The table lists maximum atomic spin moment, volume per atom and formation energy for 6 crystals that contain indium, calculated with PBEsol in VASP 6.6.1. Mean atomic masses are taken from the formulas, not from the calculations.

| crystal | max. spin moment of an atom (μB) | volume per atom (Å³) | mean atomic mass (u) | formation energy (eV/atom) |
|---|---|---|---|---|
| VInO3 (R3c) | 1.793 | 11.069 | 42.8 | −1.933 |
| InFe2 (Cmmm) | 2.234 | 14.030 | 75.5 | 0.264 |
| EuIn2SiGe (P4mm) | 6.573 | 27.716 | 96.5 | −0.094 |
| EuIn2Ge2 (P4mm) | 6.576 | 28.043 | 105.4 | −0.179 |
| MnIn2SnTe4 (I-42m) | 4.039 | 29.111 | 114.2 | −0.105 |
| ZrMnIn2Te4 (I-42m) | 3.977 | 29.477 | 110.8 | −0.270 |

The volume per atom ranges from 11.069 Å³ for VInO3 to 29.477 Å³ for ZrMnIn2Te4. Crystals with a higher mean atomic mass mostly have a larger volume per atom. Against this tendency, MnIn2SnTe4 has a higher mean atomic mass than ZrMnIn2Te4 (114.2 u against 110.8 u) and still a smaller volume per atom (29.111 Å³ against 29.477 Å³).